This entry recorded the longitudinal speed of sound, minimum optical phonon frequency and elastic constant C33 of 9 crystals that contain potassium. All values were calculated at the SevenNet-0 level with SevenNet 0.13.0.

```json
[
  {"crystal": "KNaSb2O6", "structure": "R3", "longitudinal speed of sound (km/s)": 4.1, "min. optical phonon at Γ (cm⁻¹)": 113.11, "C33 (GPa)": 25},
  {"crystal": "CsKGeH6O6", "structure": "R3", "longitudinal speed of sound (km/s)": 3.1, "min. optical phonon at Γ (cm⁻¹)": 69.83, "C33 (GPa)": 26},
  {"crystal": "KTlSnF6", "structure": "P3m1", "longitudinal speed of sound (km/s)": 2.7, "min. optical phonon at Γ (cm⁻¹)": -41.30, "C33 (GPa)": 30},
  {"crystal": "KNaBi2O6", "structure": "R3", "longitudinal speed of sound (km/s)": 3.7, "min. optical phonon at Γ (cm⁻¹)": 90.55, "C33 (GPa)": 54},
  {"crystal": "KBiO2", "structure": "R-3m", "longitudinal speed of sound (km/s)": 3.9, "min. optical phonon at Γ (cm⁻¹)": -40.83, "C33 (GPa)": 94},
  {"crystal": "KVS2", "structure": "R3m", "longitudinal speed of sound (km/s)": 5.1, "min. optical phonon at Γ (cm⁻¹)": 101.04, "C33 (GPa)": 107},
  {"crystal": "K2NbBiO6", "structure": "P4/mmm", "longitudinal speed of sound (km/s)": 6.2, "min. optical phonon at Γ (cm⁻¹)": -277.57, "C33 (GPa)": 250},
  {"crystal": "K2NbSbO6", "structure": "P4/mmm", "longitudinal speed of sound (km/s)": 7.9, "min. optical phonon at Γ (cm⁻¹)": -174.74, "C33 (GPa)": 352},
  {"crystal": "KYHf2O6", "structure": "P4/mmm", "longitudinal speed of sound (km/s)": 6.3, "min. optical phonon at Γ (cm⁻¹)": -148.41, "C33 (GPa)": 362}
]
```

The minimum optical phonon frequency ranged from -277.57 cm⁻¹ for K2NbBiO6 to 113.11 cm⁻¹ for KNaSb2O6. The table showed a tendency for crystals of higher minimum optical phonon frequency to have a lower elastic constant C33. Compared with KTlSnF6, KVS2 had a higher minimum optical phonon frequency, 101.04 cm⁻¹ against -41.30 cm⁻¹, but a higher elastic constant C33, 107 GPa against 30 GPa, contrary to the tendency. A negative entry among the tabulated phonon frequencies marked an imaginary mode and meant that the structure was not stable in this form.